The following table summarizes the change in volume per atom, distance to the site's neighbours and maximum atomic spin moment of 6 point defects in crystals that contain silicon, as calculated with GPAW 26.7.0 at the PBE level.

| crystal | crystal structure | defect | change in volume (%) | mean distance to neighbours (Å) | max. spin moment of an atom (μB) |
|---|---|---|---|---|---|
| SiO2 | C2 | H-doped, cell of 24 atoms | 2.56 | 1.72 | 0.2 |
| Si5GeN8 | Pm | 6.25% C | 1.31 | 1.85 | 0.2 |
| SiGe | P-6m2 | Mn-doped, cell of 36 atoms | 0.37 | 2.42 | 3.1 |
| TiPtSi | half-Heusler | 12.5% Mn | -0.15 | 2.56 | 3.4 |
| CaMnSi | P4/nmm | 25% Fe | -1.66 | 2.38 | 2.2 |
| WSiGe | Amm2 | 25% Mn | -2.12 | 2.65 | 1.0 |

The distance to the site's neighbours ranges from 1.72 Å for H-doped SiO2 to 2.65 Å for WSiGe with 25% Mn. A tendency for the change in volume per atom to be smaller in crystals whose distance to the site's neighbours is larger can be seen in the table. A deviation is observed for Mn-doped SiGe compared with CaMnSi with 25% Fe. Its distance to the site's neighbours is larger (2.42 Å against 2.38 Å), but its change in volume per atom (0.37 %) is larger than that of CaMnSi with 25% Fe (-1.66 %).